**Crystals that contain ruthenium: computed density, shear modulus and longitudinal speed of sound**

Calculations with PBEsol in the unnamed plane-wave code were carried out for 14 crystals that contain ruthenium, and the resulting density, shear modulus and longitudinal speed of sound are collected in the table.

```
crystal       structure  density (g/cm³)  shear modulus (GPa)  longitudinal speed of sound (km/s)
RuOsP4           P2_1/c            7.967                  156                               7.306
Al3CoNiRu          P4mm            6.843                  112                               7.053
PdRu3        Cu3Au type           12.510                  178                               6.610
Al6Co3PtRu2      P4/mmm            8.176                  102                               6.403
Ir3RuO8            Immm           10.668                  105                               6.402
Sc2TaNbRu4       P4/nmm           10.258                  105                               5.911
Ta2Al5Ru         P4/mmm            8.052                   79                               5.695
NbRu             P4/mmm           10.406                   58                               5.650
NiAgRu2          P4/mmm           11.411                   87                               5.593
Nb8Ru            I4/mmm            9.188                   59                               5.513
TiAlRuW           F-43m           10.101                   64                               5.362
Ba2TlRuO6         Fm-3m            7.864                   59                               5.193
TiTaAlRu           P4mm            9.478                   65                               5.102
Cu2AgRu            P3m1           10.454                   59                               5.016
```

Of all entries, PdRu3 has the highest shear modulus, at 178 GPa, while NbRu has the lowest shear modulus, at 58 GPa. A higher longitudinal speed of sound mostly goes together with a higher shear modulus in this table. A counterexample is given by NbRu and TiTaAlRu. Although NbRu has the higher longitudinal speed of sound (5.650 km/s against 5.102 km/s), a lower shear modulus is obtained for it (58 GPa against 65 GPa).

These results say nothing about whether all the crystals can be produced. Some of them are purely hypothetical.